Calculated mean nearest-neighbour distance, minimum optical phonon frequency and formation energy of crystals of space group Cm

The table lists the mean nearest-neighbour distance, minimum optical phonon frequency and formation energy of 9 crystals of space group Cm, calculated with MACE-MPA-0 in MACE. Mean atomic masses are taken from the formulas, not from the calculations.

```json
[
  {"crystal": "GaIn3As4", "mean nearest-neighbour distance (Å)": 2.5934, "min. optical phonon at Γ (cm⁻¹)": 47, "formation energy (eV/atom)": -0.262, "mean atomic mass (u)": 89.23},
  {"crystal": "Al3GaIn2P6", "mean nearest-neighbour distance (Å)": 2.4133, "min. optical phonon at Γ (cm⁻¹)": 66, "formation energy (eV/atom)": -0.446, "mean atomic mass (u)": 47.18},
  {"crystal": "Ga3InBi4", "mean nearest-neighbour distance (Å)": 2.7871, "min. optical phonon at Γ (cm⁻¹)": 30, "formation energy (eV/atom)": 0.021, "mean atomic mass (u)": 144.99},
  {"crystal": "Hg4Se3S", "mean nearest-neighbour distance (Å)": 2.6659, "min. optical phonon at Γ (cm⁻¹)": 19, "formation energy (eV/atom)": -0.191, "mean atomic mass (u)": 133.92},
  {"crystal": "Ta3NbC5", "mean nearest-neighbour distance (Å)": 2.1784, "min. optical phonon at Γ (cm⁻¹)": 90, "formation energy (eV/atom)": -0.191, "mean atomic mass (u)": 77.31},
  {"crystal": "In3Au2PdSn6", "mean nearest-neighbour distance (Å)": 2.8654, "min. optical phonon at Γ (cm⁻¹)": 17, "formation energy (eV/atom)": -0.097, "mean atomic mass (u)": 129.76},
  {"crystal": "Ca2Mg4Bi3As", "mean nearest-neighbour distance (Å)": 2.8955, "min. optical phonon at Γ (cm⁻¹)": 41, "formation energy (eV/atom)": -0.618, "mean atomic mass (u)": 87.92},
  {"crystal": "Ti2NiMo3", "mean nearest-neighbour distance (Å)": 2.6444, "min. optical phonon at Γ (cm⁻¹)": -54, "formation energy (eV/atom)": 0.074, "mean atomic mass (u)": 73.71},
  {"crystal": "AlGa3O6", "mean nearest-neighbour distance (Å)": 1.8738, "min. optical phonon at Γ (cm⁻¹)": 110, "formation energy (eV/atom)": -2.302, "mean atomic mass (u)": 33.21}
]
```

The minimum optical phonon frequency and the formation energy broadly move in opposite directions across the table. Ta3NbC5 and Ca2Mg4Bi3As depart from this. Ta3NbC5 has the higher minimum optical phonon frequency (90 cm⁻¹ against 41 cm⁻¹), yet its formation energy is higher (-0.191 eV/atom against -0.618 eV/atom). Averaged over the 4 crystals that contain gallium, the minimum optical phonon frequency is 63 cm⁻¹. The remaining crystals average 23 cm⁻¹.

Some frequencies in the table are negative. These represent imaginary frequencies, and they indicate that the structure cannot remain stable in this form.